Table of volume per atom and band gap for crystals of space group I4_1/a

Here we report calculated volume per atom and band gap for 8 crystals of space group I4_1/a. All values come from PBEsol calculations run in CP2K.

| crystal | volume per atom (Å³) | band gap (eV) |
|---|---|---|
| HfGeS4 | 19.09 | 0.0 |
| HfGeSe4 | 22.76 | 0.0 |
| NbO2 | 11.67 | 0.4 |
| BaWS4 | 28.26 | 1.4 |
| YNbO4 | 12.19 | 3.8 |
| ZrHfO4 | 11.00 | 4.3 |
| YTaO4 | 12.09 | 4.5 |
| HfSiO4 | 9.62 | 5.0 |

Crystals with a larger volume per atom tend to have a smaller band gap, though not necessarily without exceptions. One departure concerns BaWS4 and HfGeS4. With 28.26 Å³, BaWS4 has a larger volume per atom than HfGeS4 with 19.09 Å³, but its band gap is larger: 1.4 eV compared with 0.0 eV. The volume per atom ranges from 9.62 Å³ for HfSiO4 to 28.26 Å³ for BaWS4. The mean volume per atom is 11.31 Å³ among the 5 entries that contain oxygen and 23.37 Å³ among those that do not.